**Crystals that contain gallium, calculated density and maximum atomic spin moment**

Listed here are 6 crystals that contain gallium and their density and maximum atomic spin moment, each value calculated by the unnamed code with PBE.

```
crystal              density (g/cm³)  max. spin moment of an atom (μB)
Sc3GaCu2O8 (R-3m)               4.61                             0.592
GaFeSb2O6 (R3)                  5.72                             3.653
La2GaFeO6 (R-3)                 6.73                             3.771
Mn6GaAuC2 (P4/mmm)              8.66                             2.647
Mn3Ga2Co6Sb (P-3m1)             8.77                             2.962
GaTlFe2Co4 (R-3m)              10.07                             2.794
```

Density is highest for GaTlFe2Co4 (10.07 g/cm³) and lowest for Sc3GaCu2O8 (4.61 g/cm³). In this set, density does not follow maximum atomic spin moment in any clear way. The 3 crystals that contain oxygen have a mean density of 5.69 g/cm³, the rest 9.17 g/cm³.

Densities from PBE are usually slightly too low, because its volumes are slightly larger than measured.